Substitution energy and maximum gap near the Fermi level across point defects in crystals that contain indium

The table lists substitution energy and maximum gap near the Fermi level for 6 point defects in crystals that contain indium. We compute every value with rev-vdW-DF2, running VASP 6.6.1.

<table>
<tr><th>crystal</th><th>crystal structure</th><th>defect</th><th>substitution energy (eV)</th><th>max. gap near the Fermi level (eV)</th></tr>
<tr><td>CrInCl2O2</td><td>Pmm2</td><td>Sn-doped, cell of 24 atoms</td><td>1.00</td><td>0.3</td></tr>
<tr><td>MgIn2Se4</td><td>R-3m</td><td>Ga-doped, cell of 28 atoms</td><td>2.15</td><td>0.3</td></tr>
<tr><td>Ga3InSe4</td><td>P3m1</td><td>Te-doped, cell of 32 atoms</td><td>0.51</td><td>0.4</td></tr>
<tr><td>InBr</td><td>Cmcm</td><td>S-doped, cell of 24 atoms</td><td>1.36</td><td>0.6</td></tr>
<tr><td>InI</td><td>Cmcm</td><td>S-doped, cell of 24 atoms</td><td>1.18</td><td>0.8</td></tr>
<tr><td>Ga3InS4</td><td>P3m1</td><td>Te-doped, cell of 32 atoms</td><td>1.04</td><td>1.0</td></tr>
</table>

Sorting by substitution energy doesn't sort the crystals by maximum gap near the Fermi level in any clear way.

These are neutral defects, and the energies assume atoms are exchanged with the pure elements.